# Calculated linear thermal expansion coefficient at 300 K, transverse speed of sound and density for crystals that contain sodium

This data set contains 7 crystals that contain sodium. For each, Quantum ESPRESSO with PBEsol provides the calculated linear thermal expansion coefficient at 300 K, transverse speed of sound and density.

| crystal | structure | linear thermal expansion at 300 K (×10⁻⁶/K) | transverse speed of sound (km/s) | density (g/cm³) |
|---|---|---|---|---|
| NaNbSe2 | P6_3/mmc | 12.5 | 2.7 | 5.7 |
| NaAg2 | cubic Laves | 19.5 | 2.1 | 6.5 |
| NaLi3S2 | Pn-3m | 25.6 | 3.4 | 1.7 |
| NaLi3Te2 | Pn-3m | 26.0 | 2.0 | 3.3 |
| Na4HF3 | Pm-3m | 33.5 | 3.4 | 2.5 |
| Na2HF | P4/mmm | 34.9 | 3.5 | 2.1 |
| KNa3F4 | Pm-3m | 39.7 | 3.1 | 2.6 |

As a rule, though not without exceptions, the transverse speed of sound is lower where the density is higher. Compare NaNbSe2 with NaLi3Te2: NaNbSe2 has a higher density (5.7 g/cm³ against 3.3 g/cm³), and still its transverse speed of sound is higher (2.7 km/s against 2.0 km/s).